### Elastic constant C44, volume per atom and minimum direct gap across crystals of three elements

The table lists elastic constant C44, volume per atom and minimum direct gap for 8 crystals of three elements, calculated with PBEsol in VASP 6.6.1.

```
crystal	structure	C44 (GPa)	volume per atom (Å³)	minimum direct gap (eV)
Cs3CdCl5	I4/mcm	9.9	34.7	3.6
SrMgS2	R-3m	41.7	21.7	3.1
MgGa2Se4	I-42m	20.5	24.7	1.1
HfSn2O6	I4/mmm	20.1	10.9	1.0
Mg5ZnSe6	P4/mmm	43.1	19.9	0.9
Al4SbAs3	R3m	31.4	24.4	0.7
K3AuO	Pm-3m	9.6	28.2	0.5
Cd3HgTe4	P-4m2	19.8	34.3	0.2
```

The table shows volume per atom falling as elastic constant C44 rises. Crystals with a higher elastic constant C44 mostly have a smaller volume per atom. An exception: SrMgS2 has a higher elastic constant C44 than HfSn2O6 (41.7 GPa, 20.1 GPa), while its volume per atom of 21.7 Å³ is larger than the 10.9 Å³ of HfSn2O6.